The table lists the band gap and electronic permittivity of 6 crystals that contain strontium, calculated with PBEsol+D3(BJ) in VASP 6.6.1. Structural relaxation was done beforehand with r2SCAN, a different method from that of the calculations themselves. The column for mean atomic mass is derived from the formula rather than from the calculations.

```
crystal           structure  band gap (eV)  mean atomic mass (u)  electronic relative permittivity
Sr2SiGeO6             Fm-3m           1.32                  37.2                              4.30
SrBi2O6               P-31m           1.32                  66.8                              4.31
SrCa2As2              P-3m1           1.49                  63.5                              7.44
SrSiO3     cubic perovskite           2.87                  32.7                              3.98
SrCl2              fluorite           5.11                  52.8                              2.97
SrCl2                  Pnnm           5.25                  52.8                              2.65
```

A mean band gap of 1.84 eV is found for the 3 crystals that contain oxygen, against 3.95 eV for all other entries. As a rule, a higher electronic permittivity goes with a smaller band gap, though the pattern is not strict. One counterexample is SrCa2As2, whose electronic permittivity of 7.44 is higher than that of Sr2SiGeO6 (4.30), although its band gap, 1.49 eV, is larger than the 1.32 eV of Sr2SiGeO6.